## Computed values of density of states near the Fermi level and density of states at the Fermi level for films with (001) faces

The table lists the density of states near the Fermi level and density of states at the Fermi level of 7 films with (001) faces, calculated with PBEsol in GPAW.

| crystal | crystal structure | film | DOS within 0.2 eV of the Fermi level (states/eV per atom) | DOS at the Fermi level (states/eV per atom) |
|---|---|---|---|---|
| BaSi(001) | Cmcm | 10.2 Å | 0.8 | 0.7 |
| Ta2NbGe6(001) | C222 | 13.5 Å | 0.6 | 0.7 |
| PdSi(001) | Pnma | 9.1 Å | 0.5 | 0.5 |
| TiCu(001) | P4/nmm | 11.7 Å | 1.1 | 1.3 |
| NiSi(001) | P2_13 | 11.2 Å | 0.3 | 0.3 |
| Co3Se4(001) | C2/m | 5.3 Å | 0.9 | 0.8 |
| CoB(001) | Pnma | 7.8 Å | 0.7 | 0.6 |

Crystals with a higher density of states near the Fermi level generally have a higher density of states at the Fermi level as well. Although CoB(001) has a higher density of states near the Fermi level than Ta2NbGe6(001) (0.7 states/eV per atom and 0.6 states/eV per atom), its density of states at the Fermi level of 0.6 states/eV per atom is lower than the 0.7 states/eV per atom of Ta2NbGe6(001).